**Films that contain molybdenum: work function and density of states near the Fermi level**

For 13 films that contain molybdenum, the work function and density of states near the Fermi level were computed with LDA, using Quantum ESPRESSO. The results are given in the table. Structural relaxation was done beforehand with PBE.

| crystal | crystal structure | film | work function (eV) | DOS within 0.2 eV of the Fermi level (states/eV per atom) |
|---|---|---|---|---|
| NbMoN2(11-20) | P-6m2 | 8.9 Å | 4.47 | 0.44 |
| TaWMoSi6(001) | – | 10 Å, Ta at the surface | 5.07 | 0.45 |
| MoC(11-20) | WC type | 10.2 Å | 4.57 | 0.46 |
| NbWMoSi6(001) | – | 10 Å, Nb at the surface | 4.94 | 0.49 |
| W2MoSi6(001) | – | 10 Å, W at the surface | 5.13 | 0.51 |
| Nb2MoSi6(0001) | – | 13 Å, Mo at the surface | 4.69 | 0.54 |
| VMoN2(10-10) | P-3m1 | 7.3 Å | 4.81 | 0.66 |
| Ta3W5Mo2(010) | – | 12 Å, Mo at the surface | 4.84 | 0.69 |
| TiMoC(100) | I-4m2 | 8.5 Å | 4.31 | 0.82 |
| NbMo5(100) | – | 8 Å, Mo at the surface | 4.26 | 0.87 |
| IrMo(110) | Pmma | 10.6 Å | 4.81 | 0.90 |
| Au2Mo3(001) | – | 8 Å, Au at the surface | 5.44 | 0.95 |
| Al2Mo(010) | Cmmm | 6.1 Å | 4.54 | 0.95 |

The work function is largest for Au2Mo3(001) (5.44 eV) and smallest for NbMo5(100) (4.26 eV). Knowing the work function of a crystal in this table tells you little about its density of states near the Fermi level. Although the work function of MoC(11-20) (4.57 eV) is close to that of Al2Mo(010) (4.54 eV), their densities of states near the Fermi level differ clearly, at 0.46 states/eV per atom and 0.95 states/eV per atom.